## Crystals of two elements: volume per atom and density

This page collects calculated volume per atom and density for 9 crystals of two elements. The calculations were carried out in UPET at the PET-OMat-S level. Mean atomic masses are taken from the formulas and are not results of the calculations.

| crystal | volume per atom (Å³) | mean atomic mass (u) | density (g/cm³) |
|---|---|---|---|
| Ta3N5 (Imm2) | 11.66 | 77 | 10.9 |
| YMg (CsCl type) | 27.38 | 57 | 3.4 |
| FeAs (zinc blende) | 18.16 | 65 | 6.0 |
| CuSn (P4/nmm) | 19.23 | 91 | 7.9 |
| GaP (rock salt) | 17.19 | 50 | 4.9 |
| RuMo3 (P2_1/m) | 15.46 | 97 | 10.4 |
| NiTc (P4/mmm) | 12.54 | 78 | 10.4 |
| LuFe2 (cubic Laves) | 15.10 | 96 | 10.5 |
| Al5Ir (R-3c) | 15.21 | 55 | 6.0 |

For Ta3N5, a density of 10.9 g/cm³ is calculated, which is the highest in the table. The lowest density is that of YMg, 3.4 g/cm³. In general, the volume per atom is smaller where the density is higher.

This does not hold for every pair. CuSn has a higher density than GaP (7.9 g/cm³ against 4.9 g/cm³), but a larger volume per atom (19.23 Å³ against 17.19 Å³). The higher density of CuSn compared with GaP comes from its heavier atoms: 91 u on average, against 50 u. Its volume per atom is larger, but density is the mean atomic mass over the volume per atom, and here the difference in mass dominates.